Values of density of states near the Fermi level and lattice parameter a for crystals of the Cu3Au type

Calculated density of states near the Fermi level and lattice parameter a are given here for 8 crystals of the Cu3Au type. The method is optB86b-vdW, and the program is VASP.

| crystal | DOS within 0.2 eV of the Fermi level (states/eV per atom) | a (Å) |
|---|---|---|
| PaIr3 | 0.489 | 4.071 |
| TaW3 | 1.396 | 4.063 |
| Cu3Pd | 0.379 | 3.688 |
| ScIn3 | 0.520 | 4.492 |
| LuPt3 | 0.736 | 4.057 |
| Ni3Pt | 1.652 | 3.628 |
| ThSn3 | 0.771 | 4.728 |
| ScAl3 | 0.316 | 4.091 |

Across this table, knowing the density of states near the Fermi level of a crystal says little about its lattice parameter a. The lattice parameter a is largest for ThSn3 (4.728 Å). It is smallest for Ni3Pt (3.628 Å).